The table gives calculated values of the longitudinal speed of sound and maximum zone-centre phonon frequency without LO shift for 6 crystals that contain bromine. The calculations were done in SIESTA with WC.

| crystal | longitudinal speed of sound (km/s) | max. phonon at Γ, no LO shift (cm⁻¹) |
|---|---|---|
| Cs2IBr (Heusler) | 2.30 | 75.1 |
| Cs2BrCl (Heusler) | 2.89 | 99.5 |
| In2BrCl (R-3m) | 2.68 | 124.2 |
| Tl2BrCl (R-3m) | 2.33 | 132.4 |
| Sr2AsBr (R-3m) | 3.70 | 159.6 |
| LiAg2Br3 (Cmmm) | 3.25 | 214.7 |

Of the crystals in the table, Sr2AsBr has the highest longitudinal speed of sound, at 3.70 km/s, and Cs2IBr has the lowest longitudinal speed of sound, at 2.30 km/s. There is a general tendency for the longitudinal speed of sound and the maximum zone-centre phonon frequency without LO shift to rise together, so a higher longitudinal speed of sound usually comes with a higher maximum zone-centre phonon frequency without LO shift. Cs2BrCl departs from this tendency: its longitudinal speed of sound is higher than that of Tl2BrCl (2.89 km/s against 2.33 km/s), yet its maximum zone-centre phonon frequency without LO shift is lower (99.5 cm⁻¹ against 132.4 cm⁻¹). With 2.30 km/s and 2.33 km/s, Cs2IBr and Tl2BrCl are very close in longitudinal speed of sound. Their maximum zone-centre phonon frequency without LO shift, however, is 75.1 cm⁻¹ for Cs2IBr and 132.4 cm⁻¹ for Tl2BrCl.